# Crystals of space group R-3m and their heat capacity at 300 K, Poisson's ratio and band gap

The table below lists the heat capacity at 300 K, Poisson's ratio and band gap of 12 crystals of space group R-3m, as calculated with PBEsol in VASP. Band gaps calculated with PBEsol are usually smaller than measured ones.

| crystal | isobaric heat capacity at 300 K (J/(K·mol of atoms)) | Poisson's ratio | band gap (eV) |
|---|---|---|---|
| Ti2TaB6 | 15.3 | 0.150 | 0.0 |
| TiTa2B6 | 15.9 | 0.180 | 0.0 |
| TaAl2B6 | 16.2 | 0.238 | 0.0 |
| ZrAl2B6 | 16.8 | 0.244 | 0.0 |
| Y2MgB6 | 17.8 | 0.174 | 0.0 |
| CoPtO2 | 17.9 | 0.322 | 0.0 |
| CoPdO2 | 18.1 | 0.330 | 0.0 |
| Ba2CuIO2 | 22.8 | 0.349 | 2.2 |
| AlNi | 23.0 | 0.313 | 0.0 |
| Ca2PBr | 24.1 | 0.243 | 1.4 |
| Cu | 24.3 | 0.343 | 0.0 |
| TlBiS2 | 24.8 | 0.279 | 0.2 |

In general, a higher heat capacity at 300 K goes together with a higher Poisson's ratio. An exception is Ca2PBr. Its heat capacity at 300 K of 24.1 J/(K·mol of atoms) exceeds the 17.9 J/(K·mol of atoms) of CoPtO2, but its Poisson's ratio, 0.243, is lower than that of CoPtO2, 0.322. The heat capacity at 300 K of Ca2PBr, 24.1 J/(K·mol of atoms), lies close to that of Cu, 24.3 J/(K·mol of atoms). The Poisson's ratio, however, is 0.243 for Ca2PBr and 0.343 for Cu.